I ran PET-OMAD-S calculations in UPET for 11 crystals of space group R-3m, and the table below gives the density and Debye temperature that came out of them.

```
crystal,density (g/cm³),elastic Debye temperature (K)
Ti2NbB6,5.432,1033.55
TaV2B6,7.829,850.79
YScAl2N4,4.834,768.31
P,3.445,621.22
Ga4C3,6.050,549.05
Li,0.571,356.23
Mg2PI,3.708,303.38
AlCuTe2,6.625,253.28
Zn5Ga3,7.145,219.29
CsLaS2,4.437,209.19
Sb,6.793,204.49
```

No crystal in the table has a density above that of TaV2B6, which is 7.829 g/cm³, or below that of Li, which is 0.571 g/cm³. Sorting the table by Debye temperature does not bring the density into any recognisable order.